## Table of Poisson's ratio and transverse speed of sound for crystals that contain cobalt

Each row is one of 11 crystals that contain cobalt. The columns give the Poisson's ratio and transverse speed of sound. These are calculated values, obtained with EAM in LAMMPS.

```
crystal      structure  Poisson's ratio  transverse speed of sound (km/s)
AlCoPt    half-Heusler            0.451                               1.3
CoNi2Pt           Pmmm            0.358                               2.2
Co3Pd             Imm2            0.357                               2.4
Co5Cu               Cm            0.336                               2.7
Co2PdPt           Pmmm            0.365                               2.2
FeCoPt2           Pmm2            0.372                               2.0
Fe4CoNi3           R3m            0.348                               2.4
Fe3Co             Immm            0.318                               3.0
CoNi8           I4/mmm            0.299                               3.1
Co2NiPd2           R3m            0.349                               2.4
AlCoAg2           R-3m            0.350                               2.3
```

AlCoPt has the highest Poisson's ratio in the table, 0.451. CoNi8 has the lowest Poisson's ratio, 0.299. Sorting by Poisson's ratio roughly reverses the order by transverse speed of sound. Crystals with a higher Poisson's ratio mostly have a lower transverse speed of sound. Co3Pd is an exception. Its Poisson's ratio is higher than that of AlCoAg2 (0.357 against 0.350). Yet its transverse speed of sound is higher: 2.4 km/s against 2.3 km/s. Mean Poisson's ratio: 0.387 for the 4 crystals that contain platinum, 0.337 for the others.